**Comparison of crystals of three elements by effective electron mass and band gap**

Runs with PBE+D3(BJ) in VASP 6.6.1 give the effective electron mass and band gap of 7 crystals of three elements shown below.

| crystal | structure | electron mass (mₑ) | band gap (eV) |
|---|---|---|---|
| ZnIn2S4 | R3m | 0.1 | 0.3 |
| BiSbTe3 | Pmc2_1 | 0.1 | 0.4 |
| SnPb3I8 | P2/m | 0.3 | 2.0 |
| TiBr2Cl2 | C2 | 4.0 | 1.7 |
| SnSeS | Pmn2_1 | 0.3 | 0.6 |
| SbAsF6 | Pm | 1.7 | 4.7 |
| Bi3SbS6 | R3m | 0.2 | 0.4 |

As a rule, where the band gap is larger, the effective electron mass is larger too. Not every pair follows the rule. The band gap of SnPb3I8 is larger than that of TiBr2Cl2, 2.0 eV against 1.7 eV, yet its effective electron mass, 0.3 mₑ, is smaller than that of TiBr2Cl2, 4.0 mₑ.

At the top in band gap stands SbAsF6 with 4.7 eV, at the bottom ZnIn2S4 with 0.3 eV. Splitting the table gives a mean band gap of 0.4 eV for the 3 crystals that contain sulfur and 2.2 eV for the rest.